For each of 14 crystals that contain aluminium, the table gives Poisson's ratio and Young's modulus. These are PET-OMat-S results obtained with UPET 0.3.1. Some of these crystals exist only on paper. The calculations do not show whether each can be made.

| crystal | structure | Poisson's ratio | Young's modulus (GPa) |
|---|---|---|---|
| Al6AuSn | P4/mmm | 0.401 | 40 |
| AlInAg2Se4 | Pm | 0.356 | 36 |
| AlPd | CsCl type | 0.347 | 136 |
| Al2InBi3 | P3m1 | 0.285 | 45 |
| Sc2AlRu | P4/mmm | 0.283 | 137 |
| AlGa2In3As3P3 | P31m | 0.270 | 81 |
| Al2GaInSb4 | Pm | 0.269 | 61 |
| Al2In3BSb3P3 | P31m | 0.266 | 82 |
| Ti4Al7Pt | Pmmm | 0.262 | 167 |
| ScAl2In3N6 | P2/m | 0.258 | 264 |
| Al4Ga2Sb3As3 | Pm | 0.252 | 80 |
| Sc4AlGaN6 | C2/m | 0.236 | 318 |
| GaAlN2 | Pmn2_1 | 0.231 | 290 |
| V3AlC2 | P6_3/mmc | 0.192 | 345 |

Crystals with a higher Young's modulus mostly have a lower Poisson's ratio. AlPd and Al2GaInSb4 depart from this. The Young's modulus of AlPd is higher (136 GPa against 61 GPa), but its Poisson's ratio is higher (0.347 against 0.269). Al6AuSn has the highest Poisson's ratio in the table (0.401), V3AlC2 the lowest (0.192).